## Ionisation energy, minimum direct gap and electron affinity, calculated for films with (11-20) faces that contain arsenic

Listed below are ionisation energy, minimum direct gap and electron affinity of 6 films with (11-20) faces that contain arsenic. All values were calculated with PBE+D4 using CP2K. Before these calculations, all structures had been relaxed with PBEsol.

```
crystal             crystal structure   film  ionisation energy (eV)  minimum direct gap (eV)  electron affinity (eV)
Ga2InSb2As(11-20)                P3m1  4.3 Å                     4.8                     1.43                    3.65
Al3Ga2SbAs4(11-20)                R3m  8.1 Å                     5.1                     1.26                    4.15
GaIn4As5(11-20)                   R3m  8.5 Å                     4.8                     0.96                    3.84
Ga2AsP(11-20)                    P3m1  3.9 Å                     5.6                     1.89                    3.66
In2AsN(11-20)                    P3m1  5.8 Å                     4.9                     0.64                    4.55
GaAs(11-20)                  wurtzite  8.0 Å                     5.0                     1.58                    3.60
```

Minimum direct gap and electron affinity tend to move in opposite directions in this table. The tendency fails for Al3Ga2SbAs4(11-20) and GaIn4As5(11-20): minimum direct gap 1.26 eV against 0.96 eV, electron affinity 4.15 eV against 3.84 eV. The crystal with the larger minimum direct gap, Al3Ga2SbAs4(11-20), has the larger electron affinity. At the ends of the electron affinity range stand GaAs(11-20), with 3.60 eV, and In2AsN(11-20), with 4.55 eV.